What follows is a table of 13 crystals of two elements with their mean nearest-neighbour distance, refractive index and formation energy. None of the values is measured. All were calculated at the r2SCAN level using the unnamed plane-wave code.

```
crystal	mean nearest-neighbour distance (Å)	long-wavelength refractive index	formation energy (eV/atom)
Ge3N4 (I-43d)	1.85	2.304	-0.106
Nb2O5 (Pbam)	1.85	2.019	-2.797
SrS (rock salt)	3.02	2.067	-2.488
HfO2 (P4_2/nmc)	2.06	2.174	-3.754
In2O3 (Pbcn)	2.14	2.163	-1.811
Mg3N2 (R-3c)	2.09	2.324	-0.865
PbF3 (Fm-3m)	2.12	1.637	-2.277
Ca3N2 (R-3c)	2.40	2.451	-0.936
AgCl (Cmcm)	2.73	2.204	-0.614
AlN (rock salt)	2.02	2.179	-1.465
GeO2 (rutile)	1.88	2.002	-1.818
GeN2 (Pa-3)	1.64	2.588	0.195
Ge3N4 (Fd-3m)	1.92	2.512	-0.056
```

As a rule, though not a strict one, the crystals with a higher refractive index are also those with a higher formation energy. The tendency does not always hold. For HfO2 the refractive index is 2.174, for GeO2 it is 2.002. The formation energy of HfO2 is -3.754 eV/atom, which is lower than the -1.818 eV/atom of GeO2.